Computed maximum atomic spin moment, density and degree of spin polarisation near the Fermi level of crystals that contain ruthenium

We compute the maximum atomic spin moment, density and degree of spin polarisation near the Fermi level of 6 crystals that contain ruthenium with LDA, using VASP 6.6.1, and collect the results in the table. These results leave open whether all of the crystals can be made. Several exist only on paper.

```
crystal	structure	max. spin moment of an atom (μB)	density (g/cm³)	degree of spin polarisation (%)
Co7Ru	Im-3m	1.605	9.98	54
Fe7Ru	Im-3m	2.019	9.37	23
ZrRuPb2O6	Pmm2	0.492	9.00	11
Co2Ru	Amm2	1.045	11.04	8
Ba2TaRuO6	P4/mmm	0.331	8.39	4
Ba2NbRuO6	P4/mmm	0.324	7.35	2
```

Crystals with a larger maximum atomic spin moment mostly have a higher density as well. Fe7Ru and Co2Ru run against this tendency: Fe7Ru has the larger maximum atomic spin moment of the two (2.019 μB against 1.045 μB), yet its density, 9.37 g/cm³, is lower than that of Co2Ru, 11.04 g/cm³. Of all entries, Co2Ru has the highest density, at 11.04 g/cm³, and Ba2NbRuO6 has the lowest, at 7.35 g/cm³.